We collect here the maximum gap near the Fermi level and maximum atomic spin moment of 8 point defects in crystals that contain oxygen. AM05 calculations in VASP provide every value. A prior relaxation with r2SCAN supplies the crystal structures for these calculations.

| crystal | crystal structure | defect | max. gap near the Fermi level (eV) | max. spin moment of an atom (μB) |
|---|---|---|---|---|
| CsBe2BO3F2 | R32 | Cl-doped, cell of 36 atoms | 5.853 | 0.26 |
| RbBe2BO3F2 | R32 | F vacancy, cell of 35 atoms | 4.681 | 0.16 |
| Ba3Nb2O8 | R-3m | Ge-doped, cell of 26 atoms | 4.482 | 0.31 |
| BaAl2O4 | P6_322 | P-doped, cell of 42 atoms | 2.933 | 0.32 |
| ScInO3 | R-3 | Sc vacancy, cell of 39 atoms | 2.909 | 0.46 |
| Ge2N2O | Cmc2_1 | In-doped, cell of 40 atoms | 2.608 | 0.18 |
| AlGa2InO6 | R3 | Al vacancy, cell of 39 atoms | 2.442 | 0.40 |
| MnAl2O4 | spinel | Bi-doped, cell of 56 atoms | 2.176 | 4.32 |

- At the top of the range in maximum gap near the Fermi level stands Cl-doped CsBe2BO3F2 with 5.853 eV. At the bottom stands Bi-doped MnAl2O4 with 2.176 eV.
- On the whole, the maximum gap near the Fermi level falls as the maximum atomic spin moment rises: where the maximum atomic spin moment is larger, the maximum gap near the Fermi level is mostly smaller.
- Compare Ge-doped Ba3Nb2O8 with In-doped Ge2N2O: the maximum atomic spin moment of Ge-doped Ba3Nb2O8, 0.31 μB, exceeds that of In-doped Ge2N2O, 0.18 μB, yet the maximum gap near the Fermi level of Ge-doped Ba3Nb2O8, 4.482 eV, is larger than the 2.608 eV of In-doped Ge2N2O.
- Of the crystals in the table, 3 contain aluminium. Their mean maximum gap near the Fermi level is 2.517 eV, against 4.107 eV for the remainder.